## Crystals that contain arsenic: density and formation energy

Calculations with r2SCAN, run in the unnamed code, provide the density and formation energy of the 7 crystals that contain arsenic listed below. The mean atomic mass is not a result of the calculations but follows directly from the chemical formula.

```
crystal,structure,mean atomic mass (u),density (g/cm³),formation energy (eV/atom)
Ga2In2AsP3,R3m,67,4.72,-0.410
Ga6Sb3As2P,Cm,80,5.28,-0.303
In3Sb2As,I-4m2,110,5.57,-0.272
Al6Sb3As2P,Cm,59,3.83,-0.416
In6Sb3As2P,Cm,103,5.46,-0.279
Al2AsP,P-3m1,40,3.90,-0.367
InAs,zinc blende,95,5.53,-0.395
```

As a rule, those crystals whose density is higher also have a formation energy that is higher. Not every crystal fits. InAs has a higher density than Ga6Sb3As2P (5.53 g/cm³ against 5.28 g/cm³), but a lower formation energy (-0.395 eV/atom against -0.303 eV/atom). The 4 crystals that contain antimony have a mean formation energy of -0.318 eV/atom, compared with -0.391 eV/atom for the others. Not every crystal considered here is necessarily one that can be made, because calculations of this kind do not show this, and some exist only on paper.